We consider 9 crystals of space group Pm-3m. Their density of states near the Fermi level, lattice parameter a and formation energy, given in the table, are results of TM calculations carried out in VASP 6.6.1. The mean atomic mass is given for reference. It is determined by the formula rather than by the calculations.

| crystal | DOS within 0.2 eV of the Fermi level (states/eV per atom) | mean atomic mass (u) | a (Å) | formation energy (eV/atom) |
|---|---|---|---|---|
| ZrTa3C4 | 0.3 | 85 | 4.5024 | −0.78 |
| TiTa3C4 | 0.3 | 80 | 4.4220 | −0.81 |
| Ta3WC4 | 0.3 | 97 | 4.4262 | −0.48 |
| Ta3MoC4 | 0.4 | 86 | 4.4277 | −0.51 |
| Ta3VC4 | 0.4 | 80 | 4.3940 | −0.63 |
| Y3CdN | 0.9 | 79 | 4.8041 | −0.93 |
| Y3ZnN | 0.9 | 69 | 4.7477 | −0.85 |
| Y3MgN | 1.1 | 61 | 4.8582 | −0.79 |
| Y3CuN | 1.3 | 69 | 4.7178 | −0.65 |

The lattice parameter a ranges from 4.3940 Å for Ta3VC4 to 4.8582 Å for Y3MgN. A general tendency may be observed here: the higher the density of states near the Fermi level, the larger, as a rule, the lattice parameter a.

Consider, as a counterexample, Ta3VC4 and ZrTa3C4. The density of states near the Fermi level is 0.4 states/eV per atom for Ta3VC4 and 0.3 states/eV per atom for ZrTa3C4, whereas the lattice parameter a is 4.3940 Å and 4.5024 Å, so the lattice parameter a of Ta3VC4 is smaller despite its higher density of states near the Fermi level. Averaged over the 5 crystals that contain tantalum, the lattice parameter a is 4.4345 Å. For the remaining crystals the mean is 4.7820 Å.